## Net spin moment per atom and mean nearest-neighbour distance for a set of films with (11-20) faces

Here we give the net spin moment per atom and mean nearest-neighbour distance of 6 films with (11-20) faces. The values come from PBE calculations in VASP 6.6.1.

<table>
<tr><th>crystal</th><th>crystal structure</th><th>film</th><th>net moment per atom (μB)</th><th>mean nearest-neighbour distance (Å)</th></tr>
<tr><td>EuAl2Si2(11-20)</td><td>P-3m1</td><td>6.3 Å</td><td>1.397</td><td>2.60</td></tr>
<tr><td>MnCuSe2(11-20)</td><td>R-3m</td><td>7.4 Å</td><td>1.000</td><td>2.38</td></tr>
<tr><td>Ni(11-20)</td><td>hcp</td><td>3.7 Å</td><td>0.754</td><td>2.34</td></tr>
<tr><td>MnCdS2(11-20)</td><td>R3m</td><td>4.1 Å</td><td>1.250</td><td>2.37</td></tr>
<tr><td>MnSb(11-20)</td><td>NiAs type</td><td>4.1 Å</td><td>1.525</td><td>2.65</td></tr>
<tr><td>EuGe2(11-20)</td><td>P6/mmm</td><td>11.0 Å</td><td>2.328</td><td>2.75</td></tr>
</table>

The table shows a trend. When the mean nearest-neighbour distance is larger, the net spin moment per atom is mostly larger too. Compare MnCuSe2(11-20) and MnCdS2(11-20): mean nearest-neighbour distance 2.38 Å and 2.37 Å, net spin moment per atom 1.000 μB and 1.250 μB. Here the crystal with the larger mean nearest-neighbour distance has the smaller net spin moment per atom, against the trend. EuGe2(11-20) has the largest mean nearest-neighbour distance in the table, 2.75 Å. Ni(11-20) has the smallest, 2.34 Å.